# Calculated band gaps for crystals that contain phosphorus

The table below lists the band gaps of 7 crystals that contain phosphorus, calculated with PBE+D3(BJ) in CP2K 2026.2. Structure relaxation had been done in advance, with PBE. We did not compute the mean atomic mass. It was obtained from the chemical formula. PBE+D3(BJ) usually gives band gaps smaller than those measured. Some of these crystals exist only on paper, and calculations of this kind do not tell whether they can be made.

```
crystal	structure	mean atomic mass (u)	band gap (eV)
AlGaPN	R3m	35.4	0.000
Al5P3N2	R3m	25.6	0.000
In2AsP	R3m	83.9	0.000
Al3Ga3Sb3As2P	P31c	69.7	0.155
AlGa3Sb2P2	Pmm2	67.7	0.171
InP	zinc blende	72.9	0.414
Al5P4N	Imm2	27.3	0.619
```

Sorting the crystals by band gap did not bring the mean atomic mass into any clear order.